Listed below are the calculated densities of states near the Fermi level of 11 crystals of space group P-3m1. The calculations were done with PBEsol in FLEUR MaX-R8.1. All structures were taken from an earlier relaxation with r2SCAN. Unlike the other columns, the mean atomic mass does not come from the calculations but simply from the formula.

```
crystal   mean atomic mass (u)  DOS within 0.2 eV of the Fermi level (states/eV per atom)
IrRu3                   123.86                                                      0.825
Hf3CN2                   95.92                                                      0.266
Ta2NbP3                  91.29                                                      0.628
Ga3AsP2                  57.67                                                      0.452
NbMoN2                   54.22                                                      0.401
Ti3SbO2                  49.56                                                      0.829
Ti3AsO2                  41.75                                                      0.813
AlCo2Si2                 40.20                                                      0.292
Al3AsP2                  36.30                                                      0.302
Ti3PO2                   34.43                                                      0.722
Ti3NO2                   31.60                                                      0.535
```

The density of states near the Fermi level is highest for Ti3SbO2 (0.829 states/eV per atom) and lowest for Hf3CN2 (0.266 states/eV per atom). In this table, the density of states near the Fermi level and the mean atomic mass show no clear relation to each other. Although the density of states near the Fermi level of IrRu3 (0.825 states/eV per atom) is close to that of Ti3AsO2 (0.813 states/eV per atom), the two differ clearly in mean atomic mass, with 123.86 u and 41.75 u.